The table lists gap between filled and empty levels and maximum atomic spin moment for 12 point defects in crystals that contain fluorine. All values were calculated at the PBEsol level with GPAW. Structure relaxation was done separately, with PBE.

```
crystal      crystal structure                                                               defect  gap between filled and empty levels (eV)  max. spin moment of an atom (μB)
BeF2                    P3_121                                           Al-doped, cell of 27 atoms                                      1.22                              0.24
BaFeF4                  Cmc2_1                                           Cu-doped, cell of 24 atoms                                      0.00                              3.75
LiPF6                      R-3  F vacancy, +3% biaxial strain in the (0001) plane, cell of 31 atoms                                      1.62                              0.30
BaClF                   P4/nmm                                           Te-doped, cell of 24 atoms                                      0.15                              0.34
Cs2NaYF6                 Fm-3m                                                              16.7% S                                      0.00                              0.46
KBe2BO3F2                  R32                                          K vacancy, cell of 35 atoms                                      0.00                              0.07
NaAuF4                  I4/mcm                                           Sn-doped, cell of 24 atoms                                      0.56                              0.56
BaIF                    P4/nmm                                           Te-doped, cell of 24 atoms                                      0.15                              0.33
CaF2                  fluorite                                          F vacancy, cell of 23 atoms                                      0.62                              0.03
KNbF6                 P4_2/mcm                                           Sn-doped, cell of 32 atoms                                      0.00                              0.12
Rb3NaMg4F12              Im-3m                                    Cu interstitial, cell of 41 atoms                                      0.41                              0.24
Y2P3H6F3                  P321                                     P interstitial, cell of 43 atoms                                      0.42                              0.18
```

In these crystals, maximum atomic spin moment and gap between filled and empty levels do not appear to be related in any clear way. The largest maximum atomic spin moment in the table belongs to Cu-doped BaFeF4, at 3.75 μB. The smallest belongs to the F vacancy in CaF2, at 0.03 μB.